**Calculated volume per atom, effective electron mass and density of crystals that contain selenium**

Given: the volume per atom, effective electron mass and density of 8 crystals that contain selenium, as calculated with PBE in SIESTA.

```
crystal      structure  volume per atom (Å³)  electron mass (mₑ)  density (g/cm³)
Mg2SeS          P4/mmm                 19.87               0.307              3.3
CaLa4HgSe8         I-4                 27.17               0.194              6.2
CsYCdTe2Se        Cmcm                 36.15               0.335              5.1
LiGaSeS     I2_12_12_1                 22.35               0.300              3.5
CaLa4CdSe8         I-4                 27.02               0.296              5.9
Zn3HgSe4          P3m1                 24.97               0.057              5.9
CaLa4ZnSe8         I-4                 26.78               0.270              5.7
La2Se2S          P-6m2                 35.20               0.735              4.4
```

The largest effective electron mass belongs to La2Se2S, at 0.735 mₑ, and the smallest effective electron mass to Zn3HgSe4, at 0.057 mₑ. As a tendency, the effective electron mass is smaller where the density is higher. An exception: CsYCdTe2Se has a higher density than LiGaSeS (5.1 g/cm³ against 3.5 g/cm³), and still its effective electron mass of 0.335 mₑ is larger than that of LiGaSeS, 0.300 mₑ. Likewise, La2Se2S has a higher density than Mg2SeS, 4.4 g/cm³ compared with 3.3 g/cm³, and still its effective electron mass is larger, 0.735 mₑ compared with 0.307 mₑ. Across CaLa4ZnSe8 0.270 mₑ, CaLa4CdSe8 0.296 mₑ, CaLa4HgSe8 0.194 mₑ, where one element moves down its group, the effective electron mass shows no steady trend. Split the table: 3 crystals contain sulfur, with a mean effective electron mass of 0.447 mₑ. The others average 0.230 mₑ.